Calculated Young's modulus and elastic constant C33 of crystals that contain boron

All of the numbers in the following table come from calculations with PBE+D3(BJ), run in Quantum ESPRESSO 7.5. They give the Young's modulus and elastic constant C33 of 8 crystals that contain boron. A calculation of this kind does not reveal whether each crystal can be made in practice, and some of the crystals here exist only on paper.

```
crystal         Young's modulus (GPa)  C33 (GPa)
AlBPN (R3m)                     293.1      407.2
GaBP2 (R3m)                     194.7      284.4
AlBSbN (P-6m2)                   84.2       38.3
AlBPN (P-6m2)                   127.2       37.2
AlBAsN (P-6m2)                  116.1       36.9
GaBAsN (P-6m2)                  107.5       29.1
InBAsN (P-6m2)                   65.7       23.1
MgB2F8 (P-3m1)                   46.5       19.4
```

There is a clear trend between the elastic constant C33 and the Young's modulus. On the whole, the crystals with a higher elastic constant C33 also show a higher Young's modulus. We should not expect the rule to hold for every pair. For AlBSbN and AlBAsN, the elastic constant C33 values are 38.3 GPa and 36.9 GPa, so AlBSbN has the higher one, but the Young's modulus values are 84.2 GPa and 116.1 GPa, and the Young's modulus of AlBSbN is lower.